### Point defects in crystals that contain oxygen: distance to the site's neighbours and change in volume per atom

For 13 point defects in crystals that contain oxygen we give the distance to the site's neighbours and change in volume per atom. All values were computed with WC using SIESTA 5.4.2.

| crystal | crystal structure | defect | mean distance to neighbours (Å) | change in volume (%) |
|---|---|---|---|---|
| NiO | rock salt | 12.5% Au | 2.3368 | 6.79 |
| PbO2 | P4_2/mnm | C-doped, cell of 24 atoms | 2.3011 | 1.94 |
| Ca2WMoO8 | C2 | 12.5% N | 1.8459 | 2.54 |
| BaPbO3 | I4/mcm | 16.7% F | 2.4031 | 5.40 |
| Mg3Zn2O5 | Immm | 20% As | 2.7158 | 27.87 |
| CdO | rock salt | 12.5% As | 2.5408 | 8.65 |
| LiNbO3 | R3c | 12.5% Ru | 2.0884 | −0.42 |
| MgZnO2 | Pmc2_1 | 25% Ga | 1.9311 | 2.21 |
| Cu2O | Pn-3m | F-doped, cell of 24 atoms | 1.9782 | 2.62 |
| LiLaSO | P4/nmm | 12.5% Hf | 2.0522 | −2.08 |
| Ta3VO10 | Pm | 5% N | 1.9861 | 0.83 |
| Ba2CuSeO2 | P4/mmm | P-doped, cell of 24 atoms | 2.1408 | 3.77 |
| HfSnO4 | Cmmm | 25% F, +3% biaxial strain in the (001) plane | 2.2461 | 6.76 |

Where the change in volume per atom is larger, the distance to the site's neighbours is mostly larger too. The tendency does not hold for Ca2WMoO8 with 12.5% N and LiNbO3 with 12.5% Ru. Although Ca2WMoO8 with 12.5% N has the larger change in volume per atom of the two (2.54 %, −0.42 %), its distance to the site's neighbours of 1.8459 Å is smaller than the 2.0884 Å of LiNbO3 with 12.5% Ru. Mg3Zn2O5 with 20% As has the largest distance to the site's neighbours in the table (2.7158 Å) and Ca2WMoO8 with 12.5% N the smallest (1.8459 Å).